Table: minimum direct gap, effective electron mass and effective hole mass of crystals of three elements

Calculated minimum direct gap, effective electron mass and effective hole mass for 14 crystals of three elements are tabulated here. Method: PBEsol, program: Quantum ESPRESSO. The mean atomic mass is not a calculated result. It follows from the formula.

```
crystal	mean atomic mass (u)	minimum direct gap (eV)	electron mass (mₑ)	hole mass (mₑ)
ZnBe2F6 (C222)	21.9	6.04	0.790	3.668
MgTiO3 (R3m)	24.0	3.22	0.435	1.461
Si3SnO8 (P3m1)	27.6	3.24	0.766	2.139
SrMgF4 (R-3m)	31.3	6.31	0.496	3.255
YGaO3 (Pnma)	41.3	4.01	0.463	1.143
MgSnN2 (R-3m)	42.8	2.10	0.172	0.930
ZrSnO4 (Cmmm)	45.7	2.11	0.364	1.724
K5Br2Cl3 (Immm)	46.2	4.58	0.406	1.828
RbYS2 (R-3m)	59.6	2.83	0.530	0.540
Al3InAs4 (R3m)	61.9	0.90	0.075	0.191
BaZrS3 (P3m1)	64.9	1.47	0.778	0.910
CsSnCl3 (cubic perovskite)	71.6	0.58	0.141	0.064
CsSb2Se4 (P-1)	98.9	1.20	0.531	0.578
Mg2HgTe3 (P3m1)	105.3	0.54	0.062	0.148
```

The effective hole mass and the minimum direct gap tend to rise together, with some exceptions. Not every pair follows this. For MgSnN2 the effective hole mass is 0.930 mₑ, for RbYS2 it is 0.540 mₑ, yet the minimum direct gap of MgSnN2, at 2.10 eV, is smaller than the 2.83 eV of RbYS2. SrMgF4 has the largest minimum direct gap (6.31 eV), Mg2HgTe3 the smallest (0.54 eV).